### Overview of distance to the site's neighbours, change in volume per atom and substitution energy in indium-doped crystals that contain gallium

Values of distance to the site's neighbours, change in volume per atom and substitution energy were calculated for 11 indium-doped crystals that contain gallium using SevenNet-l3i5 in SevenNet and are tabulated here.

\begin{tabular}{lrrrrr}
\hline
crystal & crystal structure & defect & mean distance to neighbours (Å) & change in volume (\%) & substitution energy (eV) \\
\hline
Ga2HgS4 & I-4 & In-doped, cell of 35 atoms & 2.53 & 0.245 & -0.755 \\
Al3GaAs3P & R3m & In-doped, cell of 32 atoms & 2.58 & 1.738 & 0.309 \\
AlGaAsP & Pmm2 & In-doped, cell of 32 atoms & 2.59 & 1.598 & 0.762 \\
GaCo & CsCl type & In-doped, cell of 32 atoms & 2.59 & 1.771 & 1.100 \\
MgGaNi2 & Heusler & In-doped, cell of 32 atoms & 2.61 & 1.173 & 0.547 \\
MgGa3Ni4 & R-3m & In-doped, cell of 32 atoms & 2.63 & 1.715 & 0.695 \\
Ga3SbAs2 & I-4m2 & In-doped, cell of 30 atoms & 2.67 & 1.480 & 0.146 \\
Ga3Sb2As & Imm2 & In-doped, cell of 30 atoms & 2.76 & 1.556 & 0.009 \\
Ga5Pd & I4/mcm & In-doped, cell of 24 atoms & 2.94 & 4.733 & 2.153 \\
Nb3Ga & Pm-3n & In-doped, cell of 32 atoms & 2.97 & 0.963 & 0.740 \\
GaTe & rock salt & In-doped, cell of 54 atoms & 3.04 & 0.733 & -0.169 \\
\hline
\end{tabular}

In-doped Ga5Pd shows the largest change in volume per atom in the table (4.733 %). The smallest change in volume per atom belongs to In-doped Ga2HgS4 (0.245 %). In general, a higher substitution energy goes with a larger change in volume per atom in this table. In-doped Nb3Ga is an exception to this: its substitution energy is higher than that of In-doped Al3GaAs3P (0.740 eV against 0.309 eV), yet its change in volume per atom is smaller (0.963 % against 1.738 %). Defect energies are given for neutral defects, with atoms exchanged with the pure elements.